Calculations with PBE in VASP were carried out for 15 crystals of space group P4/mmm. The resulting volume per atom and density are summarized in the table.

```
crystal   volume per atom (Å³)  density (g/cm³)
TiSn5                     49.3              3.6
PbSe2                     32.4              6.2
HfMoTe5                   29.2              7.4
GeSb4Se                   29.2              6.1
TiMoTe3                   27.2              6.4
Mg3Te                     24.5              3.4
VPdCl4                    23.0              3.6
Ga3As4Se                  20.9              5.9
CaZr2N3                   17.8              4.1
W7Si                      15.7             17.4
Ta2NbO2                   14.8             11.0
Al6CoRu5                  13.3              7.6
Be4Se                     12.4              3.1
MnSi4C                    12.3              4.0
Mg4FeO3                   10.8              3.9
```

- A clear correlation between density and volume per atom is not found in the present data.
- The density is given by the mean atomic mass divided by the volume per atom. With the mass in u and the volume in Å³, the quotient is multiplied by 1.6605 to obtain g/cm³.
- Values of the volume per atom range from 10.8 Å³ for Mg4FeO3 to 49.3 Å³ for TiSn5.